Table of density and volume per atom for crystals of the CsCl type that contain oxygen

The following table covers 7 crystals of the CsCl type that contain oxygen. The density and volume per atom given there were calculated in GPAW 26.7.0 with r2SCAN. The mean atomic mass is simply derived from the formula and is not a calculated result.

| crystal | mean atomic mass (u) | density (g/cm³) | volume per atom (Å³) |
|---|---|---|---|
| CdO | 64 | 8.85 | 12.047 |
| HgO | 108 | 13.47 | 13.348 |
| MgO | 20 | 3.69 | 9.063 |
| PbO | 112 | 11.55 | 16.040 |
| ZnO | 41 | 7.26 | 9.304 |
| NaO | 19 | 2.92 | 11.102 |
| NiO | 37 | 7.13 | 8.692 |

Crystals with a higher mean atomic mass tend, on the whole, to have a larger volume per atom as well. This does not hold for NiO and NaO. The mean atomic mass of NiO is higher, at 37 u against 19 u, but its volume per atom is smaller, at 8.692 Å³ against 11.102 Å³.

The largest volume per atom belongs to PbO (16.040 Å³), and the smallest volume per atom to NiO (8.692 Å³). The series ZnO 9.304 Å³, CdO 12.047 Å³, HgO 13.348 Å³ varies a single element down its group, and the volume per atom grows with each step.